**Table of volume per atom and maximum atomic spin moment: crystals of space group I4/mmm**

I used VASP with PBE+U to calculate the volume per atom and maximum atomic spin moment of the 13 crystals of space group I4/mmm in this table.

| crystal | volume per atom (Å³) | max. spin moment of an atom (μB) |
|---|---|---|
| CsK2Mn2F7 | 17.25 | 4.66 |
| Rb2NaVF6 | 16.13 | 1.90 |
| NaMnTl2F6 | 16.12 | 3.82 |
| Sr5Cr2SbO10 | 14.43 | 2.57 |
| Sr5Co2MoO10 | 14.26 | 2.22 |
| Sr3Mn2O5F2 | 13.83 | 3.68 |
| K2LiMnF6 | 13.56 | 3.81 |
| BaY2Mn2O7 | 12.92 | 3.96 |
| Sr4Ti2CrO10 | 12.81 | 2.04 |
| La2V3Ag2O10 | 12.52 | 1.02 |
| Na2Gd2Ti3O10 | 12.38 | 6.84 |
| La2Mn3Ag2O10 | 12.16 | 3.35 |
| Lu3Mn2O7 | 12.13 | 4.19 |

Of all entries, CsK2Mn2F7 comes out with the largest volume per atom (17.25 Å³). The smallest volume per atom is that of Lu3Mn2O7, at 12.13 Å³. In this set, knowing the maximum atomic spin moment of a crystal tells me little about its volume per atom. Among the entries, 9 crystals contain oxygen. Their mean volume per atom is 13.05 Å³, while the others average 15.77 Å³.